### Data set: minimum direct gap and volume per atom of crystals that contain tantalum

This data set lists the minimum direct gap and volume per atom of 9 crystals that contain tantalum, all calculated with rev-vdW-DF2 in CP2K.

| crystal | minimum direct gap (eV) | volume per atom (Å³) |
|---|---|---|
| TaNbCu2S6 (Pmc2_1) | 0.262 | 19.54 |
| TaNbAg2S6 (Pmc2_1) | 0.343 | 22.17 |
| Li2TaNbS6 (Pmc2_1) | 0.470 | 19.80 |
| TaCuAg2Te4 (P-42m) | 1.649 | 30.97 |
| K2TaNbO6 (P4/mmm) | 1.883 | 12.85 |
| Ba2TaBiO6 (C2/m) | 2.654 | 16.13 |
| Ta2O5 (Pmmn) | 3.033 | 13.74 |
| Ta2O5 (Cmcm) | 3.418 | 13.89 |
| Sr2TaAlO6 (Fm-3m) | 3.716 | 11.93 |

In general, the volume per atom runs against the minimum direct gap: where the minimum direct gap is larger, the volume per atom is usually smaller. One departure from this trend is TaCuAg2Te4: its minimum direct gap of 1.649 eV is larger than that of TaNbCu2S6 (0.262 eV), yet its volume per atom, 30.97 Å³, is larger than the 19.54 Å³ of TaNbCu2S6. In addition, the data set shows Ta2O5 (Cmcm) with a larger minimum direct gap than K2TaNbO6 (3.418 eV and 1.883 eV, respectively), and Ta2O5 (Cmcm) still ends up with a larger volume per atom, 13.89 Å³ as opposed to 12.85 Å³.